### Calculated Young's modulus and bulk modulus for crystals that contain molybdenum

Calculations with PET-OMAD-S in UPET gave the Young's modulus and bulk modulus of 9 crystals that contain molybdenum shown in the table. The mean atomic mass is not a calculated result. It follows from the chemical formula.

| crystal | Young's modulus (GPa) | mean atomic mass (u) | bulk modulus (GPa) |
|---|---|---|---|
| WMoO5 (Cmmm) | 148 | 51.4 | 147 |
| TiMoSiGe (P-6m2) | 165 | 61.1 | 147 |
| Ti2Al5Mo (Pmm2) | 180 | 40.8 | 118 |
| HfMoO4F2 (Pmmm) | 187 | 47.1 | 150 |
| VMoC (I-4m2) | 210 | 53.0 | 195 |
| Ti2TaNbMo2Si12 (C2) | 290 | 49.9 | 167 |
| WMoO4 (Pc) | 300 | 57.3 | 274 |
| ZrHfTi2MoN5 (Cm) | 306 | 53.1 | 260 |
| TiMoCN (R3m) | 408 | 42.5 | 286 |

Young's modulus ranges from 148 GPa for WMoO5 to 408 GPa for TiMoCN. Young's modulus and bulk modulus tend to rise together across the table. Ti2Al5Mo and WMoO5 do not follow this tendency. The Young's modulus of Ti2Al5Mo is higher (180 GPa vs. 148 GPa), yet its bulk modulus is lower than that of WMoO5 (118 GPa vs. 147 GPa).